# Calculated change in volume per atom and maximum gap near the Fermi level for point defects in crystals that contain oxygen

Quantum ESPRESSO was used with PBE for all entries. The table holds change in volume per atom and maximum gap near the Fermi level. It covers 11 point defects in crystals that contain oxygen.

| crystal | crystal structure | defect | change in volume (%) | max. gap near the Fermi level (eV) |
|---|---|---|---|---|
| MgZn2O3 | Cm | Li-doped, cell of 36 atoms | −0.791 | 1.83 |
| WO3 | Im-3 | Mo-doped, cell of 32 atoms | −0.272 | 0.44 |
| PbTiO3 | P4mm | N-doped, cell of 30 atoms | 0.782 | 1.31 |
| WMoO6 | Pc | 4.17% Cl | 0.976 | 1.26 |
| Si3GeO8 | P2/m | 16.7% B | 1.659 | 3.17 |
| AlInCu2O4 | R-3m | Pb-doped, cell of 32 atoms | 2.356 | 0.84 |
| ZnO | zinc blende | In-doped, cell of 32 atoms | 2.643 | 0.43 |
| MgZnO2 | P-4m2 | In-doped, cell of 32 atoms | 2.699 | 1.50 |
| MgZn2CdO4 | Pm | 12.5% F | 3.299 | 0.45 |
| SiO2 | C2 | Al-doped, cell of 24 atoms | 3.862 | 5.40 |
| HfSiO4 | Cmmm | 6.25% Cl | 5.345 | 2.12 |

There is no clear trend between the change in volume per atom and the maximum gap near the Fermi level. High and low values are mixed.